Computed static permittivity, refractive index and density for crystals of space group P-1

Take 8 crystals of space group P-1. Their static permittivity, refractive index and density, as listed below, were obtained from PBEsol calculations in VASP.

```
crystal,static relative permittivity,long-wavelength refractive index,density (g/cm³)
SrC2,9.33,1.9,3.3
ZnH2SO5,8.07,1.7,3.4
SrCaMg2O8,10.38,1.8,3.7
TiSi2GeO8,35.48,2.2,4.8
Si2GeSnO8,14.21,2.0,5.6
SiGe2SnO8,13.99,2.1,6.0
CsKTl2O2,10.65,2.3,6.6
ScTaO4,19.91,2.3,7.4
```

The static permittivity and the refractive index tend to move together. A higher static permittivity usually comes with a higher refractive index. There can be exceptions. Si2GeSnO8 and CsKTl2O2 break the pattern. The static permittivity of Si2GeSnO8 is higher: 14.21 against 10.65. But its refractive index is lower: 2.0 against 2.3.